## Density, formation energy and lattice parameter a computed for crystals with the fluorite structure

Calculations with rev-vdW-DF2 in VASP 6.6.1 gave the density, formation energy and lattice parameter a of the 10 crystals with the fluorite structure listed here. The mean atomic mass listed for each crystal followed from its formula and was not computed.

\begin{tabular}{lrrrr}
\hline
crystal & density (g/cm³) & formation energy (eV/atom) & a (Å) & mean atomic mass (u) \\
\hline
HgCl2 & 6.2 & -0.493 & 6.622 & 90.5 \\
HfSi2 & 6.4 & 0.244 & 6.238 & 78.2 \\
SnCl2 & 3.8 & -1.140 & 6.897 & 63.2 \\
SnO2 & 7.5 & -1.674 & 5.107 & 50.2 \\
NiCl2 & 3.9 & -0.215 & 6.042 & 43.2 \\
MoO2 & 7.1 & -1.873 & 4.931 & 42.6 \\
FeCl2 & 3.6 & -0.461 & 6.145 & 42.2 \\
MnCl2 & 3.3 & -0.890 & 6.297 & 41.9 \\
TiH2 & 3.9 & -0.524 & 4.406 & 16.6 \\
CO2 & 3.3 & 2.061 & 4.480 & 14.7 \\
\hline
\end{tabular}

The lattice parameter a ranged from 4.406 Å for TiH2 to 6.897 Å for SnCl2. The table showed a tendency for crystals of larger lattice parameter a to have a higher mean atomic mass. An exception was MnCl2: its lattice parameter a of 6.297 Å was larger than the 5.107 Å of SnO2, yet its mean atomic mass, 41.9 u, was lower than that of SnO2, 50.2 u. Taken separately, the 5 crystals that contain chlorine averaged 6.401 Å in lattice parameter a, while the others averaged 5.032 Å. For HfSi2 the lattice parameter a came to 6.238 Å and for MnCl2 to 6.297 Å, almost the same, yet the mean atomic mass was 78.2 u for HfSi2 and 41.9 u for MnCl2.